We consider 8 films that contain zirconium. Their density of states near the Fermi level, surface energy, mean nearest-neighbour distance and work function were calculated at the r2SCAN level with VASP 6.6.1 and are listed in the table.

| crystal | crystal structure | film | DOS within 0.2 eV of the Fermi level (states/eV per atom) | surface energy (J/m²) | mean nearest-neighbour distance (Å) | work function (eV) |
|---|---|---|---|---|---|---|
| ZrTi2(11-20) | P-6m2 | 7.0 Å | 1.761 | 2.1 | 2.761 | 4.248 |
| Zr2Ir(101) | I4/mcm | 10.6 Å | 1.014 | 1.9 | 2.691 | 3.747 |
| ZrNi(010) | Cmcm | 19.7 Å | 0.704 | 1.7 | 2.631 | 3.664 |
| ZrTiN2(010) | C2/m | 4.7 Å | 0.548 | 2.9 | 2.092 | 3.016 |
| ZrNbC2(11-20) | R-3m | 6.4 Å | 0.393 | 3.2 | 2.109 | 3.432 |
| ZrB2(11-20) | P6/mmm | 6.3 Å | 0.357 | 3.5 | 2.001 | 3.957 |
| ZrVC2(11-20) | R-3m | 7.8 Å | 0.343 | 2.9 | 2.068 | 3.518 |
| ZrTi2CN2(110) | I4/mmm | 8.8 Å | 0.285 | 1.2 | 2.084 | 2.871 |

The density of states near the Fermi level ranges from 0.285 states/eV per atom for ZrTi2CN2(110) to 1.761 states/eV per atom for ZrTi2(11-20). A higher density of states near the Fermi level is mostly accompanied by a larger mean nearest-neighbour distance in this set, though not in every case. ZrB2(11-20) runs against this trend. Its density of states near the Fermi level is higher than that of ZrTi2CN2(110) (0.357 states/eV per atom against 0.285 states/eV per atom), yet its mean nearest-neighbour distance is smaller (2.001 Å against 2.084 Å).